# Calculated mean nearest-neighbour distance and surface energy across films with (100) faces that contain aluminium

Covered here: 10 films with (100) faces that contain aluminium, each with its mean nearest-neighbour distance and surface energy as calculated by EAM in LAMMPS 22 Jul 2025.

```
crystal     crystal structure    film  mean nearest-neighbour distance (Å)  surface energy (J/m²)
Al2Ni(100)               C2/m  12.6 Å                                2.520                   1.61
TiAl2(100)               Cmmm  11.8 Å                                2.810                   1.05
ZrAl3(100)             I4/mmm   8.0 Å                                2.880                   1.02
Al6Ag(100)               C2/m   8.7 Å                                2.759                   1.10
AlPb(100)                C2/m   5.3 Å                                2.896                   0.50
AlCu(100)                C2/m  17.3 Å                                2.545                   1.21
AlAg3(100)               Pmmn   6.9 Å                                2.835                   0.94
AlCu3(100)               Pmmn   6.3 Å                                2.477                   1.25
Al3Ag(100)               C2/m   4.8 Å                                2.785                   0.97
Al2Cu(100)               C2/m  15.9 Å                                2.621                   1.38
```

Al2Ni(100) has the highest surface energy in the table, at 1.61 J/m², and AlPb(100) the lowest, at 0.50 J/m². As a rule, though not always, the entries with a higher surface energy show a smaller mean nearest-neighbour distance. Al2Ni(100) and AlCu3(100) run against this tendency: Al2Ni(100) has the higher surface energy of the two (1.61 J/m² against 1.25 J/m²), yet its mean nearest-neighbour distance is larger (2.520 Å against 2.477 Å).